# Minimum direct gap and effective hole mass for crystals of space group Cm

Set: 12 crystals of space group Cm. Quantities: minimum direct gap and effective hole mass. Source: SCAN calculations in VASP 6.6.1. Geometry relaxation was done separately, using PBEsol. Mean atomic mass comes from the formula, not from the calculations.

```
crystal      minimum direct gap (eV)  mean atomic mass (u)  hole mass (mₑ)
ScAl2In3N6                       1.7                    44            1.17
Al2BAsN4                         2.0                    24            1.02
Al2GaIn2P5                       2.1                    51            0.28
Al4InSb5                         1.4                    83            0.17
AlGaSe3                          1.3                    67            0.77
Al2GaIn2Sb5                      0.5                    96            0.08
Ta2NbVO10                        1.5                    48            2.81
AlGaO3                           4.0                    29            3.69
Al6Sb5As                         1.2                    70            0.21
Al6PN5                           1.1                    22            0.38
ScIn3B2N6                        0.7                    41            0.36
GaInAsP                          0.4                    73            0.11
```

The effective hole mass is largest for AlGaO3 and smallest for Al2GaIn2Sb5. The two values are 3.69 mₑ and 0.08 mₑ. In most cases, where the mean atomic mass is higher, the effective hole mass is smaller.

Compare Ta2NbVO10 and Al6PN5. Ta2NbVO10 has the higher mean atomic mass, 48 u against 22 u. Its effective hole mass, 2.81 mₑ, is still larger than the 0.38 mₑ of Al6PN5. The same break in the trend appears for AlGaSe3 and ScIn3B2N6. The mean atomic mass of AlGaSe3 (67 u) is higher than that of ScIn3B2N6 (41 u). Even so, the effective hole mass of AlGaSe3 (0.77 mₑ) is larger than that of ScIn3B2N6 (0.36 mₑ). Split the table by whether the crystals contain indium. The 6 that do have a mean effective hole mass of 0.36 mₑ. The others have 1.48 mₑ.